Volume per atom, density and formation energy across crystals of space group F-43m

Calculated values of the volume per atom, density and formation energy are reported here for 7 crystals of space group F-43m. All calculations used MACE-MPA-0 as implemented in MACE.

```
crystal     volume per atom (Å³)  density (g/cm³)  formation energy (eV/atom)
RbIO4                      24.88             3.07                       -0.83
GeSnO4                     25.55             2.77                       -1.51
TiSnO4                     27.41             2.33                       -2.31
SrCaScGeO6                 12.57             4.51                       -2.69
CaHfTiSnO6                 13.01             6.14                       -2.89
BaHfTiSnO6                 13.62             7.05                       -2.92
SrHfTiSnO6                 13.23             6.64                       -2.94
```

The table shows formation energy and density moving in opposite directions: where the formation energy is higher, the density is mostly lower. The tendency does not hold for RbIO4 compared with TiSnO4. Although the formation energy of RbIO4 is higher, -0.83 eV/atom as opposed to -2.31 eV/atom, its density of 3.07 g/cm³ is higher than the 2.33 g/cm³ of TiSnO4. The 4 crystals that contain titanium have a mean formation energy of -2.77 eV/atom, compared with -1.68 eV/atom for the rest.